**Calculated minimum direct gap and ionisation energy of films with (100) faces**

For each of 6 films with (100) faces, the minimum direct gap and ionisation energy were calculated with PBE using CP2K and are given in the table below. Structural relaxation was done separately, with PBEsol, prior to these calculations.

\begin{tabular}{lrrrr}
\hline
crystal & crystal structure & film & minimum direct gap (eV) & ionisation energy (eV) \\
\hline
ScBS3(100) & I-4m2 & 6.8 Å & 0.220 & 6.09 \\
Zn2CdTe3(100) & I-4m2 & 8.8 Å & 1.682 & 5.13 \\
HfTiO4(100) & P-42\_1m & 7.1 Å & 2.603 & 7.62 \\
AlGaO3(100) & C2/m & 17.5 Å & 3.175 & 6.87 \\
ZrTiO4(100) & Pmn2\_1 & 3.9 Å & 4.240 & 7.69 \\
Al2O3(100) & C2/m & 22.9 Å & 4.619 & 6.99 \\
\hline
\end{tabular}

Of all entries, ZrTiO4(100) has the highest ionisation energy (7.69 eV). The lowest belongs to Zn2CdTe3(100) (5.13 eV). Crystals with a higher ionisation energy mostly have a larger minimum direct gap as well. The tendency does not hold for ScBS3(100) and Zn2CdTe3(100). Although ScBS3(100) has the higher ionisation energy, 6.09 eV against 5.13 eV, its minimum direct gap of 0.220 eV is smaller than the 1.682 eV of Zn2CdTe3(100).